# Transverse speed of sound, elastic constant C11 and formation energy for a set of crystals that contain iridium

The transverse speed of sound, elastic constant C11 and formation energy given below were computed for 10 crystals that contain iridium at the LDA level, with VASP used for all runs.

```json
[
  {"crystal": "IrRu", "structure": "P4/mmm", "transverse speed of sound (km/s)": 3.7, "C11 (GPa)": 765.8, "formation energy (eV/atom)": -0.0281},
  {"crystal": "LiIr2Si", "structure": "Heusler", "transverse speed of sound (km/s)": 3.1, "C11 (GPa)": 484.0, "formation energy (eV/atom)": -0.7336},
  {"crystal": "Al2CoIr", "structure": "P4/mmm", "transverse speed of sound (km/s)": 3.5, "C11 (GPa)": 374.9, "formation energy (eV/atom)": -0.8267},
  {"crystal": "AlIr", "structure": "CsCl type", "transverse speed of sound (km/s)": 2.7, "C11 (GPa)": 344.7, "formation energy (eV/atom)": -0.9666},
  {"crystal": "AlCuIr2", "structure": "P4/mmm", "transverse speed of sound (km/s)": 2.7, "C11 (GPa)": 458.2, "formation energy (eV/atom)": -0.3767},
  {"crystal": "TaMnAlIr", "structure": "F-43m", "transverse speed of sound (km/s)": 3.1, "C11 (GPa)": 442.4, "formation energy (eV/atom)": -0.6035},
  {"crystal": "Hf2AgIrSn2", "structure": "R3m", "transverse speed of sound (km/s)": 2.3, "C11 (GPa)": 235.2, "formation energy (eV/atom)": -0.5450},
  {"crystal": "MgZrAlIr", "structure": "F-43m", "transverse speed of sound (km/s)": 2.8, "C11 (GPa)": 202.8, "formation energy (eV/atom)": -0.6833},
  {"crystal": "NiIr3", "structure": "P4/mmm", "transverse speed of sound (km/s)": 3.1, "C11 (GPa)": 661.5, "formation energy (eV/atom)": 0.0229},
  {"crystal": "IrO2", "structure": "Pa-3", "transverse speed of sound (km/s)": 3.5, "C11 (GPa)": 524.2, "formation energy (eV/atom)": -1.1409}
]
```

- Where a crystal has a higher transverse speed of sound than another, its elastic constant C11 is in most cases higher as well.
- A counterexample is given by Al2CoIr and LiIr2Si. Although Al2CoIr has the higher transverse speed of sound (3.5 km/s against 3.1 km/s), a lower elastic constant C11 is obtained for it (374.9 GPa against 484.0 GPa).
- The highest elastic constant C11 in the table is found for IrRu (765.8 GPa), and the lowest elastic constant C11 for MgZrAlIr (202.8 GPa).
- The mean elastic constant C11 is 364.6 GPa for the 5 crystals that contain aluminium and 534.1 GPa for all others in the table.